This table gives calculated values of the maximum atomic spin moment and maximum gap near the Fermi level for 15 silicon vacancies, obtained with PBE in CP2K. Before these calculations, the structures had been relaxed with a different method, PBEsol.

| crystal | crystal structure | defect | max. spin moment of an atom (μB) | max. gap near the Fermi level (eV) |
|---|---|---|---|---|
| ZrHfSi2O8 | I-4m2 | Si vacancy (site 1 of 2), cell of 35 atoms | 0.91 | 3.6 |
| Si3N4 | I-43d | Si vacancy, cell of 27 atoms | 0.71 | 3.2 |
| Si3GeO8 | C2 | Si vacancy (site 2 of 2), cell of 23 atoms | 0.98 | 2.9 |
| NbInSi2O8 | I-4m2 | Si vacancy (site 2 of 2), cell of 35 atoms | 0.76 | 2.5 |
| Si3Ge2SnN8 | Pm | Si vacancy (site 1 of 3), cell of 27 atoms | 0.00 | 2.3 |
| Si2GeN4 | Cc | Si vacancy (site 2 of 2), cell of 27 atoms | 0.72 | 2.2 |
| Si5GeN8 | R-3m | Si vacancy (4-fold site), cell of 27 atoms | 0.03 | 2.1 |
| Si3Ge3N8 | R3 | Si vacancy, cell of 27 atoms | 0.77 | 1.9 |
| LaNbSi2O8 | I-4m2 | Si vacancy (site 1 of 2), cell of 35 atoms | 0.62 | 1.9 |
| Zn2SiO4 | I-42d | Si vacancy, cell of 27 atoms | 0.84 | 1.8 |
| HfSi4GeN8 | I-4 | Si vacancy, cell of 27 atoms | 0.86 | 1.6 |
| Ge2SiN4 | I-42d | Si vacancy, cell of 27 atoms | 0.80 | 1.5 |
| Ca3SiO | Imma | Si vacancy, cell of 29 atoms | 0.00 | 0.6 |
| HfSiC2 | R3m | Si vacancy, cell of 27 atoms | 0.52 | 0.5 |
| TiSi3C4 | Pmm2 | Si vacancy (site 2 of 2), cell of 31 atoms | 0.76 | 0.4 |

Of the crystals listed, the Si vacancy in ZrHfSi2O8 has the largest maximum gap near the Fermi level, 3.6 eV, and the Si vacancy in TiSi3C4 has the smallest, 0.4 eV. In this set of crystals, maximum atomic spin moment and maximum gap near the Fermi level appear to be unrelated. The Si vacancy in Si3Ge3N8 and the Si vacancy in TiSi3C4 have nearly the same maximum atomic spin moment (0.77 μB and 0.76 μB) but clearly different maximum gaps near the Fermi level (1.9 eV and 0.4 eV).